We compute the maximum atomic spin moment, gap between filled and empty levels and substitution energy of 7 point defects in crystals that contain chlorine with PBEsol, using Quantum ESPRESSO, and collect the results in the table.

| crystal | crystal structure | defect | max. spin moment of an atom (μB) | gap between filled and empty levels (eV) | substitution energy (eV) |
|---|---|---|---|---|---|
| Na2HCl | R-3m | Se-doped, −0.8% biaxial strain in the (0001) plane, cell of 28 atoms | 0.53 | 0.00 | 3.55 |
| CsLi2Cl3 | Cmcm | Zn-doped, cell of 24 atoms | 0.21 | 0.58 | 3.62 |
| PbCl2 | Pnma | In-doped, cell of 24 atoms | 0.28 | 0.21 | 1.25 |
| Li3ClO | Pm-3m | N-doped, cell of 40 atoms | 0.59 | 0.00 | 6.05 |
| K2NaCl3 | P-3m1 | Se-doped, cell of 24 atoms | 0.68 | 0.00 | 3.58 |
| Mg4AsCl5 | P-62m | Te-doped, cell of 30 atoms | 0.39 | 0.50 | 3.15 |
| TiCdCl6 | – | Nb-doped, sheet, cell of 32 atoms | 0.39 | 0.06 | 1.55 |

- A larger gap between filled and empty levels tends to go with a smaller maximum atomic spin moment in this set.
- One exception involves Te-doped Mg4AsCl5 and In-doped PbCl2. The gap between filled and empty levels of Te-doped Mg4AsCl5 is larger (0.50 eV against 0.21 eV), but its maximum atomic spin moment is larger (0.39 μB against 0.28 μB).
- The table places Se-doped K2NaCl3 at the top in maximum atomic spin moment, with 0.68 μB, and Zn-doped CsLi2Cl3 at the bottom, with 0.21 μB.

The study treats neutral defects only and takes the pure elements as the source and sink of exchanged atoms.